Computed mean nearest-neighbour distance, density and effective electron mass of crystals that contain lead

For 18 crystals that contain lead, the mean nearest-neighbour distance, density and effective electron mass were computed at the PBEsol level with CP2K. The values are given in the table.

| crystal | mean nearest-neighbour distance (Å) | density (g/cm³) | electron mass (mₑ) |
|---|---|---|---|
| CsRbSnPbCl6 (P2/m) | 2.95 | 3.68 | 0.25 |
| PbBPF10 (P-62m) | 1.62 | 3.97 | 1.19 |
| Cs2SnPbI6 (P4/mmm) | 3.39 | 4.53 | 0.11 |
| CdPbS2 (P3m1) | 2.61 | 5.32 | 0.37 |
| Cs2HgPbF6 (P4/mmm) | 2.50 | 6.18 | 0.48 |
| Sr2SnPbO6 (I4/m) | 2.20 | 6.89 | 0.21 |
| La2TiPbO6 (R-3) | 2.11 | 6.98 | 2.47 |
| BaZr2PbO6 (Pmm2) | 2.20 | 6.98 | 0.63 |
| Sc2HfPbO6 (P4/mmm) | 2.12 | 7.62 | 0.37 |
| BaSn2PbO6 (Fm-3m) | 2.25 | 7.80 | 0.14 |
| PbTiO3 (R3m) | 2.02 | 8.05 | 1.15 |
| Ti2SnPb3O9 (Pmm2) | 2.05 | 8.10 | 0.56 |
| TiSnPb2O6 (P4mm) | 2.06 | 8.26 | 0.47 |
| TiSnPb2O6 (P4/mmm) | 2.15 | 8.49 | 0.28 |
| SnPbO3 (cubic perovskite) | 2.24 | 8.76 | 0.23 |
| TaPb2BiO6 (C2/m) | 2.14 | 9.81 | 0.41 |
| Hf2Pb3O7 (I4/mmm) | 2.19 | 10.18 | 0.36 |
| HfPbO3 (Amm2) | 2.13 | 10.24 | 0.28 |

The extremes of the effective electron mass were 2.47 mₑ for La2TiPbO6 and 0.11 mₑ for Cs2SnPbI6. Crystals with a larger effective electron mass mostly showed a smaller mean nearest-neighbour distance. The comparison of Cs2HgPbF6 with HfPbO3 ran counter to this: an effective electron mass of 0.48 mₑ against 0.28 mₑ came with a mean nearest-neighbour distance of 2.50 Å against 2.13 Å, so the mean nearest-neighbour distance of Cs2HgPbF6 was larger. The mean effective electron mass was 0.99 mₑ among the 5 crystals that contain titanium and 0.39 mₑ among the others.